# Results for crystals of space group I4/m: net spin moment per atom and degree of spin polarisation near the Fermi level

For 6 crystals of space group I4/m, the net spin moment per atom and degree of spin polarisation near the Fermi level were calculated with PBEsol using FLEUR, and the results are gathered in the following table. The geometries were not relaxed anew here, but taken from an earlier relaxation with r2SCAN. The mean atomic mass listed in the table is not a result of the calculations but follows directly from the chemical formula.

```
crystal    net moment per atom (μB)  mean atomic mass (u)  degree of spin polarisation (%)
Sr2RuSnO6                     0.200                  49.1                             99.5
Sr2HfRuO6                     0.200                  55.1                             96.4
Sr2ZrRuO6                     0.199                  46.4                             95.8
Co4W                          0.784                  83.9                             30.4
Hf4CrN5                       0.253                  83.6                             19.3
Ti4CrN5                       0.187                  31.3                             16.7
```

The largest net spin moment per atom in the table is found for Co4W, namely 0.784 μB, and the smallest for Ti4CrN5, namely 0.187 μB. As a rough tendency, rather than a strict rule, the mean atomic mass is higher for those crystals whose net spin moment per atom is larger. The 3 crystals that contain oxygen have a mean net spin moment per atom of 0.200 μB, while the remaining ones have a mean of 0.408 μB.